Table of surface energy and mean nearest-neighbour distance for films with (110) faces

This table holds calculated surface energy and mean nearest-neighbour distance for 7 films with (110) faces. I ran the calculations in MACE at the MACE-MPA-0 level.

```
crystal       crystal structure    film  surface energy (J/m²)  mean nearest-neighbour distance (Å)
Mg2ZnPd(110)            Heusler   6.9 Å                    0.9                                2.747
Mg2AgPt(110)             P4/mmm   6.6 Å                    1.0                                2.734
AlGaAu(110)                P4mm   6.5 Å                    0.6                                2.654
FeCoPd2(110)               Pmmm   6.6 Å                    1.6                                2.605
W2Si3Ge(110)               P4mm   9.2 Å                    1.7                                2.554
TiNiGe(110)        half-Heusler  11.9 Å                    1.8                                2.392
MnBe2Co(110)            Heusler   3.7 Å                    2.1                                2.239
```

I find that a higher surface energy usually goes with a smaller mean nearest-neighbour distance here. The tendency does not hold for Mg2ZnPd(110) and AlGaAu(110). The surface energy of Mg2ZnPd(110) is higher (0.9 J/m² against 0.6 J/m²), but its mean nearest-neighbour distance (2.747 Å) is larger than that of AlGaAu(110) (2.654 Å). No crystal here has a mean nearest-neighbour distance above that of Mg2ZnPd(110) (2.747 Å) or below that of MnBe2Co(110) (2.239 Å).